For 7 crystals that contain nitrogen, the table gives the elastic constant C11 and elastic constant C44 that Quantum ESPRESSO yields at the PBE level.

| crystal | structure | C11 (GPa) | C44 (GPa) |
|---|---|---|---|
| Zr4CN3 | Pm-3m | 518 | 134.5 |
| ScInN2 | P4/nmm | 348 | 131.1 |
| YAl2N3 | P-3m1 | 375 | 121.5 |
| Hf2SN2 | P6_3/mmc | 290 | 77.5 |
| Mg4HfN4 | P-43m | 233 | 71.0 |
| LiZnN | half-Heusler | 271 | 67.6 |
| Ca2N | R-3m | 101 | 3.4 |

Crystals with a higher elastic constant C44 mostly have a higher elastic constant C11 as well. One exception involves ScInN2 and YAl2N3. The elastic constant C44 of ScInN2 is higher (131.1 GPa against 121.5 GPa), but its elastic constant C11 is lower (348 GPa against 375 GPa).